Calculations with optB88-vdW in CP2K 2026.2 gave the change in volume per atom and distance to the site's neighbours of 12 point defects in crystals that contain silicon, which are collected in the table.

```json
[
  {"crystal": "ZrTiSi4", "crystal structure": "F222", "defect": "16.7% W", "change in volume (%)": -0.67, "mean distance to neighbours (Å)": 2.776},
  {"crystal": "HfTiSi4", "crystal structure": "Amm2", "defect": "25% Ga", "change in volume (%)": 2.16, "mean distance to neighbours (Å)": 2.705},
  {"crystal": "SiSn", "crystal structure": "Pmma", "defect": "12.5% Sb", "change in volume (%)": 4.81, "mean distance to neighbours (Å)": 2.791},
  {"crystal": "Si5Sn3", "crystal structure": "Pm", "defect": "10% B", "change in volume (%)": -5.32, "mean distance to neighbours (Å)": 2.263},
  {"crystal": "CaIn2Si2", "crystal structure": "P4mm", "defect": "16.7% La", "change in volume (%)": 0.56, "mean distance to neighbours (Å)": 3.306},
  {"crystal": "HfPdSi", "crystal structure": "Pnma", "defect": "12.5% Sc", "change in volume (%)": 0.19, "mean distance to neighbours (Å)": 3.059},
  {"crystal": "Ti3PdSi4", "crystal structure": "Pm", "defect": "12.5% Bi", "change in volume (%)": 7.87, "mean distance to neighbours (Å)": 2.938},
  {"crystal": "Si9GeC2", "crystal structure": "Cm", "defect": "In-doped, cell of 24 atoms", "change in volume (%)": 2.40, "mean distance to neighbours (Å)": 2.196},
  {"crystal": "Si3Pb", "crystal structure": "P-4m2", "defect": "In-doped, cell of 32 atoms", "change in volume (%)": -0.61, "mean distance to neighbours (Å)": 2.595},
  {"crystal": "Si7Ge3", "crystal structure": "Imm2", "defect": "16.7% As", "change in volume (%)": -0.28, "mean distance to neighbours (Å)": 2.491},
  {"crystal": "CoSi2", "crystal structure": "fluorite", "defect": "Nb-doped, cell of 24 atoms", "change in volume (%)": 2.91, "mean distance to neighbours (Å)": 2.377},
  {"crystal": "NbSi2", "crystal structure": "P6_222", "defect": "11.1% Sc", "change in volume (%)": 0.95, "mean distance to neighbours (Å)": 2.764}
]
```

A plot of the distance to the site's neighbours against the change in volume per atom for these crystals would show no clear trend. The largest change in volume per atom in the table is that of Ti3PdSi4 with 12.5% Bi, at 7.87 %, and the smallest is that of Si5Sn3 with 10% B, at −5.32 %.